For 8 films with (111) faces, the work function, density of states near the Fermi level, surface energy and mean nearest-neighbour distance were calculated with PBEsol, using VASP. The results are gathered in the table below.

```
crystal     crystal structure    film  work function (eV)  DOS within 0.2 eV of the Fermi level (states/eV per atom)  surface energy (J/m²)  mean nearest-neighbour distance (Å)
Mg3Sc(111)         Cu3Au type  10.3 Å               3.713                                                       0.96                  0.939                               3.0721
Ag(111)                   fcc  14.0 Å               4.552                                                       0.28                  0.973                               2.8511
Nb(111)                   bcc  13.2 Å               3.889                                                       1.26                  2.653                               2.7164
VZn3(111)          Cu3Au type   8.7 Å               4.417                                                       1.05                  1.958                               2.5452
Cu(111)                   fcc  10.3 Å               4.918                                                       0.32                  1.620                               2.5129
Ni3Sn(111)         Cu3Au type   4.2 Å               4.743                                                       1.60                  1.606                               2.4664
Ni3Si(111)         Cu3Au type   6.0 Å               5.031                                                       1.01                  2.196                               2.4238
CoSi2(111)           fluorite  12.3 Å               5.071                                                       0.52                  1.740                               2.2808
```

If we compare the work function with the mean nearest-neighbour distance, we see a general tendency for a larger work function to come with a smaller mean nearest-neighbour distance. We should not read too much into this tendency. For Ag(111) the work function is 4.552 eV and for Nb(111) it is 3.889 eV, so Ag(111) has the larger work function. Its mean nearest-neighbour distance, however, is larger, at 2.8511 Å against 2.7164 Å.